For 11 crystals that contain tin, the table gives the formation energy, band gap and mean nearest-neighbour distance as calculated with rev-vdW-DF2 in VASP 6.6.1.

| crystal | formation energy (eV/atom) | band gap (eV) | mean nearest-neighbour distance (Å) |
|---|---|---|---|
| MgGe2SnO4 (I4mm) | -1.61 | 0.91 | 2.058 |
| Sn4AsClF4 (Cm) | -1.47 | 0.49 | 2.333 |
| SnPb3O4 (Imma) | -1.30 | 0.87 | 2.274 |
| Zn2CdSn3O6 (P4mm) | -1.18 | 0.00 | 2.140 |
| PbSnS2 (Amm2) | -0.61 | 0.60 | 2.662 |
| Sn3Se4S2 (Cm) | -0.39 | 0.50 | 2.670 |
| Ge3SnSe4 (P2_1/m) | -0.29 | 0.48 | 2.668 |
| SnBiPS6 (R3) | -0.26 | 0.41 | 2.370 |
| SnPb4Te4Se (P4mm) | -0.21 | 0.00 | 3.211 |
| MoSnTe3S (P3m1) | -0.17 | 0.00 | 2.795 |
| Si4GeSn2C5 (P3m1) | 0.17 | 0.00 | 1.999 |

In general, the formation energy is lower for crystals whose band gap is larger. Compared with Zn2CdSn3O6, Ge3SnSe4 has the larger band gap (0.48 eV against 0.00 eV), yet its formation energy is higher, at -0.29 eV/atom against -1.18 eV/atom.